This table gives elastic constant C11 and mean nearest-neighbour distance for 6 crystals of three elements. The values are not measured. They were calculated with EAM, using LAMMPS.

```
crystal	structure	C11 (GPa)	mean nearest-neighbour distance (Å)
CoCuPt2	I-4m2	266	2.624
Co3Ni2Cu3	P-6m2	148	2.342
Co5CuPt2	P3m1	256	2.527
TiTaCo6	P4/mmm	237	2.593
Fe3Co10Pt	P3m1	230	2.498
FeCoNi2	I-4m2	199	2.503
```

The table shows a tendency for the elastic constant C11 to increase with the mean nearest-neighbour distance. Some crystals do not fit this tendency. Compare TiTaCo6 and Co5CuPt2. TiTaCo6 has the larger mean nearest-neighbour distance, 2.593 Å against 2.527 Å. Its elastic constant C11, however, is lower: 237 GPa against 256 GPa.